Calculations with PBE+D4 in VASP 6.6.1 gave the band gap, ionisation energy and electron affinity shown here for 11 films with (110) faces. The calculations used structures previously relaxed with PBEsol.

```
crystal	crystal structure	film	band gap (eV)	ionisation energy (eV)	electron affinity (eV)
In2SbAs(110)	–	9 Å, Sb at the surface	0.6	4.425	3.78
AlN(110)	rock salt	22.9 Å	1.3	4.531	3.26
InAs(110)	–	9 Å, As at the surface	0.9	4.885	4.02
RbI(110)	CsCl type	15.4 Å	3.2	4.932	1.69
RbBr(110)	CsCl type	14.4 Å	3.6	5.019	1.43
InP(110)	–	8 Å, P at the surface	1.3	5.215	3.89
GaP(110)	–	10 Å, P at the surface	0.9	5.303	4.36
Al2Ga5N7(110)	–	11 Å, Al at the surface	1.7	5.423	3.76
ZnSe(110)	zinc blende	10.0 Å	1.9	5.625	3.77
Rb2IBr(110)	P4/mmm	14.2 Å	4.1	5.715	1.63
CaSO4(110)	F-43m	9.0 Å	4.0	6.650	2.62
```

Crystals with a higher ionisation energy tend to have a larger band gap. An exception is GaP(110): its ionisation energy is higher than that of RbI(110) (5.303 eV against 4.932 eV), but its band gap is smaller (0.9 eV against 3.2 eV). InAs(110) and RbI(110) have nearly the same ionisation energy (4.885 eV and 4.932 eV), but their band gap differs clearly: 0.9 eV and 3.2 eV. In2SbAs(110) has the lowest ionisation energy in the table, at 4.425 eV. The highest ionisation energy, 6.650 eV, is found for CaSO4(110). The 3 crystals that contain indium have a mean ionisation energy of 4.842 eV, the remaining ones a mean of 5.400 eV.